### Effective hole mass, density and volume per atom for a set of crystals of space group R-3m

This table gives the effective hole mass, density and volume per atom of 12 crystals of space group R-3m. The figures were calculated, using LDA within CP2K. The mean atomic mass is simply read off from the formula of each crystal, not obtained from the calculations.

```
crystal,hole mass (mₑ),density (g/cm³),mean atomic mass (u),volume per atom (Å³)
KLaTe2,0.38,4.962,108.3,36.2
KYTe2,0.29,4.847,95.8,32.8
Ca2SbI,0.43,4.248,82.2,32.1
MnSe,0.18,6.155,67.0,18.1
Y2ScInN4,0.53,6.408,49.2,12.8
Y2Ga5N7,0.70,6.981,44.6,10.6
Sc3In2N5,0.40,6.286,43.5,11.5
GaCuO2,0.97,6.395,41.3,10.7
SiGe5N8,0.77,6.381,35.9,9.4
YScAl2N4,0.46,4.948,30.5,10.2
Y2Al5N7,0.44,5.007,29.3,9.7
NaCoO2,4.82,5.320,28.5,8.9
```

There is a tendency, rather than a strict rule, for a larger effective hole mass to accompany a smaller volume per atom. One case running against this is GaCuO2, whose effective hole mass (0.97 mₑ) exceeds that of Y2Al5N7 (0.44 mₑ) while its volume per atom (10.7 Å³) is larger than that of Y2Al5N7 (9.7 Å³). A further exception is KLaTe2, which has a larger effective hole mass than MnSe (0.38 mₑ compared with 0.18 mₑ) but a larger volume per atom (36.2 Å³ compared with 18.1 Å³). For the effective hole mass, the extremes are NaCoO2 (4.82 mₑ) and MnSe (0.18 mₑ), the former being the largest and the latter the smallest.